Using VASP 6.6.1 and rev-vdW-DF2, we calculated the density, band gap and effective electron mass for 7 crystals that contain chlorine, and the table shows the results.

| crystal | structure | density (g/cm³) | band gap (eV) | electron mass (mₑ) |
|---|---|---|---|---|
| HfCl4 | P2/c | 3.98 | 3.841 | 2.5 |
| NbI2Cl2 | Immm | 4.66 | 0.882 | 1.4 |
| PbHClO | Pnma | 6.20 | 3.301 | 0.9 |
| GeSnPCl | Pmn2_1 | 4.32 | 0.922 | 0.5 |
| AuBiCl4 | Cmmm | 5.26 | 0.798 | 0.4 |
| PbICl | Pnma | 6.79 | 2.639 | 0.4 |
| AgBiPCl | R3m | 6.76 | 0.535 | 0.3 |

Of all the crystals here, PbICl has the highest density (6.79 g/cm³) and HfCl4 the lowest (3.98 g/cm³). There is a clear tendency here for a larger effective electron mass to come with a lower density. Not every crystal fits. NbI2Cl2 has an effective electron mass of 1.4 mₑ and GeSnPCl one of 0.5 mₑ, so the effective electron mass of NbI2Cl2 is larger. Yet the density of NbI2Cl2 is higher: 4.66 g/cm³ against 4.32 g/cm³.